Values of density of states near the Fermi level and maximum atomic spin moment for crystals of space group Amm2

Calculations with PBE in VASP gave density of states near the Fermi level and maximum atomic spin moment for 13 crystals of space group Amm2. The table collects the results. These results say nothing about whether each crystal can be synthesized. Some of the crystals exist only on paper.

| crystal | DOS within 0.2 eV of the Fermi level (states/eV per atom) | max. spin moment of an atom (μB) |
|---|---|---|
| NbFePb2O6 | 0.260 | 3.6 |
| Ca2NbFeO6 | 0.273 | 3.1 |
| Zn2CdNiO4 | 0.275 | 1.6 |
| Cd3NiS4 | 0.382 | 1.3 |
| FeNiB2 | 0.389 | 1.2 |
| Zr3RuW2Si3 | 0.563 | 0.1 |
| Ga2FeAg | 0.583 | 2.4 |
| GdScSi2 | 0.625 | 6.8 |
| Mn3CuAu2Sn2 | 0.743 | 3.4 |
| TiAl2CoPt2 | 0.752 | 0.1 |
| Fe3CoNiPt | 0.901 | 2.8 |
| Mn3Co3Ge2 | 1.122 | 2.0 |
| CoNi3Pd2 | 1.395 | 1.9 |

No clear link between the maximum atomic spin moment and the density of states near the Fermi level appears in these data.